Calculated net spin moments per atom of 10 crystals of space group Pmmm are given below. Method: r2SCAN+rVV10. Program: VASP 6.6.1. Structures: relaxed with PBEsol prior to these calculations. Mean atomic mass is fixed by the formula and is not a calculated quantity.

| crystal | mean atomic mass (u) | net moment per atom (μB) |
|---|---|---|
| MnCoNi2 | 58 | 0.000 |
| MnFePdPt | 103 | 0.000 |
| CoNi2W | 90 | 0.000 |
| HfV2WO8 | 49 | 0.277 |
| SrCaMn2O5 | 35 | 0.767 |
| AlFePtRh | 95 | 0.985 |
| FeCoNiPd | 70 | 1.463 |
| MnFeCo2Ni2Pd2 | 70 | 1.559 |
| MnCoNiPd | 70 | 1.647 |
| Fe2NiPt | 91 | 1.745 |

In this table, net spin moment per atom does not follow mean atomic mass in any clear way. Although CoNi2W and Fe2NiPt are nearly equal in mean atomic mass, at 90 u and 91 u, their net spin moment per atom differs clearly, at 0.000 μB and 1.745 μB.